### Calculated elastic constant C33, elastic constant C13 and maximum zone-centre phonon frequency without LO shift of crystals of three elements

Using SevenNet 0.13.0 with SevenNet-0+D3(BJ), we calculated the elastic constant C33, elastic constant C13 and maximum zone-centre phonon frequency without LO shift of 19 crystals of three elements. Here are the numbers.

```
crystal	structure	C33 (GPa)	C13 (GPa)	max. phonon at Γ, no LO shift (cm⁻¹)
Sc2Br3Cl3	R3	17.08	1.72	284.1
Ca2NF	P-3m1	169.20	14.93	498.8
In2TeSe	P3m1	45.41	15.40	219.5
In2SeS	P-3m1	49.11	16.85	279.9
Li3Cl2F	I4/mmm	49.12	18.31	484.9
SiPbAs2	R3m	64.90	26.74	387.9
Sb2TeSe	P3m1	43.46	34.39	177.4
NaVS3	R3c	60.66	41.64	448.6
Al4BiSb3	P-4m2	70.28	44.55	311.4
AlIn4P5	R3m	113.68	45.18	409.1
Al2AsP	R3m	152.50	59.12	406.7
Y4P2O3	P-6m2	181.39	75.63	547.7
ZnGeN2	R3m	310.62	95.17	761.7
MgTiO3	R3c	251.47	100.86	765.5
AlGa4N5	R3m	372.79	101.35	739.2
ScIn3O6	R3	197.23	114.85	582.9
Zr2N2O	I4/mmm	252.54	123.95	682.6
ScInN2	I4_1/amd	302.39	125.44	459.9
Ga5In2N7	I-4m2	229.05	138.28	633.5
```

Looking at the maximum zone-centre phonon frequency without LO shift, MgTiO3 comes out on top with 765.5 cm⁻¹, and Sb2TeSe comes last with 177.4 cm⁻¹. On the whole, the maximum zone-centre phonon frequency without LO shift goes up with the elastic constant C33: where the elastic constant C33 is higher, the maximum zone-centre phonon frequency without LO shift is mostly higher too. The trend does not hold for Al2AsP and Li3Cl2F. The elastic constant C33 is 152.50 GPa for Al2AsP and 49.12 GPa for Li3Cl2F, while the maximum zone-centre phonon frequency without LO shift is 406.7 cm⁻¹ for Al2AsP, which is lower than the 484.9 cm⁻¹ of Li3Cl2F. The 3 crystals that contain selenium have a mean maximum zone-centre phonon frequency without LO shift of 225.6 cm⁻¹, compared with 525.3 cm⁻¹ for the others.